Calculated effective hole mass, band gap, elastic constant C11 and mean nearest-neighbour distance for crystals of space group R-3m

With PBEsol in VASP, the effective hole mass, band gap, elastic constant C11 and mean nearest-neighbour distance were calculated for 7 crystals of space group R-3m. The results are listed in the table.

<table>
<tr><th>crystal</th><th>hole mass (mₑ)</th><th>band gap (eV)</th><th>C11 (GPa)</th><th>mean nearest-neighbour distance (Å)</th></tr>
<tr><td>Cs4HgP2</td><td>1.06</td><td>0.80</td><td>24</td><td>3.0507</td></tr>
<tr><td>CsYS2</td><td>0.55</td><td>1.96</td><td>84</td><td>2.9175</td></tr>
<tr><td>RbYS2</td><td>0.54</td><td>2.15</td><td>90</td><td>2.8769</td></tr>
<tr><td>SrMgSe2</td><td>0.34</td><td>2.15</td><td>90</td><td>2.8568</td></tr>
<tr><td>Cs2Cd2Br3F3</td><td>0.48</td><td>0.69</td><td>72</td><td>2.6793</td></tr>
<tr><td>LaOF</td><td>2.15</td><td>4.24</td><td>196</td><td>2.4390</td></tr>
<tr><td>CaP2C</td><td>0.21</td><td>0.70</td><td>36</td><td>1.9631</td></tr>
</table>

When the crystals are compared, a higher elastic constant C11 is usually matched by a larger band gap. Against this tendency, the band gap of Cs2Cd2Br3F3 (0.69 eV) is smaller than that of Cs4HgP2 (0.80 eV), although Cs2Cd2Br3F3 has a higher elastic constant C11 (72 GPa against 24 GPa). At the top of the range in elastic constant C11 stands LaOF, with 196 GPa. At the bottom stands Cs4HgP2, with 24 GPa.

Measured band gaps are usually larger than those calculated with PBEsol.